For 8 films with (11-20) faces, the mean nearest-neighbour distance and surface energy were calculated with PET-OMat-S using UPET, and the results are given in the following table.

```
crystal              crystal structure   film  mean nearest-neighbour distance (Å)  surface energy (J/m²)
Cd2TeSe(11-20)                    P3m1  6.7 Å                                 2.69                  0.190
Si2GeC(11-20)                     P3m1  3.4 Å                                 2.00                  0.411
Al3Ga2Sb2As3(11-20)                R3m  4.2 Å                                 2.49                  0.432
Li2Zn2AsP(11-20)                   R3m  4.1 Å                                 2.43                  0.432
Ga3AlAs4(11-20)                   P3m1  6.0 Å                                 2.46                  0.556
CaAl2GaAs(11-20)                  P3m1  6.3 Å                                 2.66                  0.650
CoAg(11-20)                    WC type  9.3 Å                                 2.49                  0.810
TiTaC2(11-20)                     R-3m  6.2 Å                                 2.08                  3.255
```

Across these crystals, the surface energy varied without any evident pattern with respect to the mean nearest-neighbour distance. The surface energy ranged from 0.190 J/m² for Cd2TeSe(11-20) to 3.255 J/m² for TiTaC2(11-20).